Table of net spin moment per atom and degree of spin polarisation near the Fermi level: crystals of space group P4/mmm that contain oxygen

Calculations with r2SCAN in VASP give the net spin moment per atom and degree of spin polarisation near the Fermi level of the 14 crystals of space group P4/mmm that contain oxygen collected in the table. The calculations use structures that had previously been relaxed with PBEsol.

```
crystal    net moment per atom (μB)  degree of spin polarisation (%)
YTiAl2O6                      0.100                           100.00
Ba2TaRuO6                     0.112                            75.48
ScRuBi2O6                     0.129                            67.68
Sr2ZrOsO6                     0.197                            64.86
SrTi3O6                       0.197                            70.74
La2VAlO6                      0.200                            99.60
LaRu2BiO6                     0.208                            79.29
PrBi2BrO4                     0.239                            92.67
PrBi2IO4                      0.245                            92.92
SrZrFe2O6                     0.590                            51.24
BaMn2SnO6                     0.600                            91.45
LaFe2BiO6                     0.754                            48.21
CoNiO2                        1.200                            36.54
LaEuMn2O6                     1.400                           100.00
```

There is no obvious connection here between net spin moment per atom and degree of spin polarisation near the Fermi level. Calculations of this kind do not show whether all of these crystals can actually be made, and some of them exist only on paper.